Calculated minimum direct gap, surface energy relative to the bulk and H2 and electron affinity for films that contain silicon

Let us work through a set of 6 films that contain silicon. Their minimum direct gap, surface energy relative to the bulk and H2 and electron affinity were calculated with the unnamed code at the r2SCAN level and are listed below.

```
crystal          crystal structure              film  minimum direct gap (eV)  surface energy against bulk and H2 (J/m²)  electron affinity (eV)
SiGe(110)              zinc blende  15.7 Å, H-capped                      1.1                                      0.231                   3.447
SiSn(010)                       Cm   6.3 Å, H-capped                      1.5                                      0.233                   3.359
SiGe2Sn(100)                Pmn2_1   8.2 Å, H-capped                      1.4                                      0.281                   3.325
Si3Sn(11-20)                   R3m   6.1 Å, H-capped                      1.7                                      0.124                   3.281
Si2Ge3Sn(11-20)               P3m1   4.1 Å, H-capped                      2.3                                      0.218                   2.823
SiC(10-10)                  P6_3mc   8.0 Å, H-capped                      3.1                                     −0.012                   2.066
```

The largest electron affinity in the table belongs to SiGe(110) (3.447 eV). The smallest belongs to SiC(10-10) (2.066 eV). Here the two properties run against each other: where the electron affinity is larger, the minimum direct gap is usually smaller. Compare SiSn(010) and SiGe2Sn(100). SiSn(010) has the larger electron affinity, 3.359 eV against 3.325 eV. But its minimum direct gap, 1.5 eV, is larger than the 1.4 eV of SiGe2Sn(100).